Given below are mean nearest-neighbour distance and formation energy of 19 crystals that contain oxygen, as calculated with SevenNet-0 using SevenNet. Mean atomic masses are taken from the formulas, not from the calculations. Calculations of this kind do not show whether all of these crystals can be made. Some exist only on paper.

| crystal | structure | mean nearest-neighbour distance (Å) | mean atomic mass (u) | formation energy (eV/atom) |
|---|---|---|---|---|
| LaLu2YO6 | P-3m1 | 2.21 | 67.38 | -3.59 |
| Ge3Se4O2 | P1 | 2.07 | 62.86 | -0.61 |
| CdPdO2 | Pmna | 2.10 | 62.71 | -0.73 |
| YAgSO | I-4m2 | 2.51 | 61.21 | -1.53 |
| Ba3RuSn2O9 | P-3m1 | 2.24 | 59.63 | -2.05 |
| Ca2TeO | R-3m | 2.74 | 55.94 | -2.01 |
| La2GaInO6 | R-3 | 2.10 | 55.84 | -2.60 |
| Ba3ZrTiSnO9 | Amm2 | 2.21 | 54.25 | -2.88 |
| Ca2Br2O | Cmmm | 2.62 | 51.19 | -2.28 |
| ZrSn3O8 | I-42m | 2.05 | 47.95 | -1.99 |
| Sr2NbRuO6 | P4/mbm | 2.12 | 46.52 | -2.37 |
| MgZn3Cd2O6 | R3 | 2.03 | 45.10 | -1.50 |
| ZrTiSn2O8 | I-4 | 1.98 | 42.04 | -2.35 |
| Ca3BiPO8 | R3m | 1.89 | 37.55 | -2.22 |
| Ti2O | CdI2 type | 2.16 | 37.24 | -1.85 |
| ZrTiO4 | Pnc2 | 1.92 | 33.85 | -3.20 |
| MgZnO2 | Pm | 1.99 | 30.42 | -2.07 |
| Si3GeO8 | P3 | 1.63 | 23.74 | -2.53 |
| Mg5ZnO6 | Cm | 2.03 | 23.57 | -2.47 |

The largest mean nearest-neighbour distance is found for Ca2TeO (2.74 Å), the smallest for Si3GeO8 (1.63 Å). A larger mean nearest-neighbour distance mostly goes with a higher mean atomic mass here. The trend is not followed by Ca2Br2O and Ge3Se4O2. The mean nearest-neighbour distance of Ca2Br2O is larger (2.62 Å, against 2.07 Å for Ge3Se4O2), while the mean atomic mass of Ca2Br2O, at 51.19 u, is lower than the 62.86 u of Ge3Se4O2. A further exception is found for Ti2O and ZrSn3O8: Ti2O has the larger mean nearest-neighbour distance (2.16 Å against 2.05 Å), yet its mean atomic mass is lower than that of ZrSn3O8 (37.24 u against 47.95 u). Similar mean nearest-neighbour distance does not imply similar mean atomic mass, as shown by ZrSn3O8 (2.05 Å, 47.95 u) and Mg5ZnO6 (2.03 Å, 23.57 u).